I ran r2SCAN calculations in the unnamed code on 7 point defects in crystals that contain phosphorus, and the table below collects their maximum shift of a host atom, maximum gap near the Fermi level, outward shift of the neighbours and defect formation energy.

| crystal | crystal structure | defect | max. shift of a host atom (Å) | max. gap near the Fermi level (eV) | mean outward shift of neighbours (Å) | defect formation energy (eV) |
|---|---|---|---|---|---|---|
| SnPS3 | Pc | S vacancy (site 1 of 6), cell of 39 atoms | 1.1 | 2.290 | -0.206 | 1.249 |
| GaIn3SbP3 | R3m | Sb-on-Ga antisite, cell of 32 atoms | 0.4 | 0.732 | 0.224 | 1.933 |
| MoPBr | – | P vacancy, sheet, cell of 35 atoms | 0.3 | 0.275 | 0.073 | 2.001 |
| TiPBr | – | P-on-Ti antisite, sheet, cell of 36 atoms | 0.1 | 0.931 | 0.027 | 2.239 |
| GaAlP2 | I-42d | Al vacancy, cell of 31 atoms | 0.1 | 1.464 | 0.017 | 5.302 |
| Al2InAs2P | P3m1 | P-on-As antisite (next to 3 Al and 1 In), cell of 54 atoms | 0.1 | 1.819 | -0.059 | -0.082 |
| Ca3Zn2Cu2P4 | P-3m1 | Ca vacancy (next to 6 Cu and 6 P), cell of 32 atoms | 0.1 | 0.440 | -0.005 | 3.823 |

I see a tendency for a larger maximum gap near the Fermi level to go with a smaller outward shift of the neighbours. It is not without exceptions. The P-on-Ti antisite in TiPBr and the Ca vacancy in Ca3Zn2Cu2P4 do not fit the tendency. With 0.931 eV against 0.440 eV, the P-on-Ti antisite in TiPBr has the larger maximum gap near the Fermi level, while its outward shift of the neighbours of 0.027 Å is larger than the -0.005 Å of the Ca vacancy in Ca3Zn2Cu2P4. Of all entries, the S vacancy in SnPS3 shows the largest maximum gap near the Fermi level, 2.290 eV. At the other end is the P vacancy in MoPBr, with 0.275 eV. Defect energies are for neutral defects, with atoms exchanged with the pure elements.